**Calculated density and mean nearest-neighbour distance of crystals that contain selenium**

Listed here are the density and mean nearest-neighbour distance of 12 crystals that contain selenium, each value calculated with PET-MAD-S 1.6 in UPET 0.3.1.

```json
[
  {"crystal": "Sn2PbSe3 (P-3m1)", "density (g/cm³)": 6.69, "mean nearest-neighbour distance (Å)": 3.032},
  {"crystal": "Hg3SnTe2Se2 (Pmmm)", "density (g/cm³)": 8.73, "mean nearest-neighbour distance (Å)": 2.965},
  {"crystal": "ZrHfSe4 (P4/mmm)", "density (g/cm³)": 6.89, "mean nearest-neighbour distance (Å)": 2.836},
  {"crystal": "Hg3Pb2Te4Se (Imm2)", "density (g/cm³)": 7.15, "mean nearest-neighbour distance (Å)": 2.821},
  {"crystal": "Ba2MgWSe6 (Fm-3m)", "density (g/cm³)": 5.99, "mean nearest-neighbour distance (Å)": 2.732},
  {"crystal": "TiPbSe3 (cubic perovskite)", "density (g/cm³)": 6.58, "mean nearest-neighbour distance (Å)": 2.702},
  {"crystal": "Ga6SbPSe4 (C2/m)", "density (g/cm³)": 6.06, "mean nearest-neighbour distance (Å)": 2.628},
  {"crystal": "Ta2GeSe (Imm2)", "density (g/cm³)": 12.20, "mean nearest-neighbour distance (Å)": 2.617},
  {"crystal": "Mg4TeSe3 (Cm)", "density (g/cm³)": 3.41, "mean nearest-neighbour distance (Å)": 2.607},
  {"crystal": "Zn3CdHgPbSe6 (Cm)", "density (g/cm³)": 6.29, "mean nearest-neighbour distance (Å)": 2.533},
  {"crystal": "Zn3SeS2 (P3m1)", "density (g/cm³)": 4.55, "mean nearest-neighbour distance (Å)": 2.352},
  {"crystal": "NaSeCN (R3m)", "density (g/cm³)": 2.44, "mean nearest-neighbour distance (Å)": 1.693}
]
```

As a rule, the mean nearest-neighbour distance and the density rise together in this table, though not in every case. The tendency does not hold for Sn2PbSe3 and Ta2GeSe. The mean nearest-neighbour distance of Sn2PbSe3 is larger (3.032 Å against 2.617 Å), but its density (6.69 g/cm³) is lower than that of Ta2GeSe (12.20 g/cm³). No crystal here has a mean nearest-neighbour distance above that of Sn2PbSe3 (3.032 Å) or below that of NaSeCN (1.693 Å).